Crystals of three elements: Fermi velocity and density of states near the Fermi level

The Fermi velocity and density of states near the Fermi level given here for 7 crystals of three elements came from r2SCAN calculations run in Quantum ESPRESSO. Before these calculations, all structures were relaxed with PBE. No calculation was needed for the mean atomic mass, which followed from the formula.

```
crystal,structure,mean Fermi velocity (×10⁵ m/s),mean atomic mass (u),DOS within 0.2 eV of the Fermi level (states/eV per atom)
Zn2NiPd,P4/mmm,6.2,73.97,0.4
WMoN2,P-3m1,7.4,76.95,0.4
AlNiCu2,Cmmm,5.2,53.19,0.5
WMoN2,Pmm2,5.5,76.95,0.5
Ni2PI,Cm,3.9,68.81,0.6
CrMoN2,Pmm2,3.5,43.99,0.6
NbCo2Ni,P4/mmm,2.7,67.37,1.2
```

A higher density of states near the Fermi level tended to go with a lower Fermi velocity in this table. The Fermi velocity was highest for WMoN2 (P-3m1) and lowest for NbCo2Ni, with values of 7.4 ×10⁵ m/s and 2.7 ×10⁵ m/s.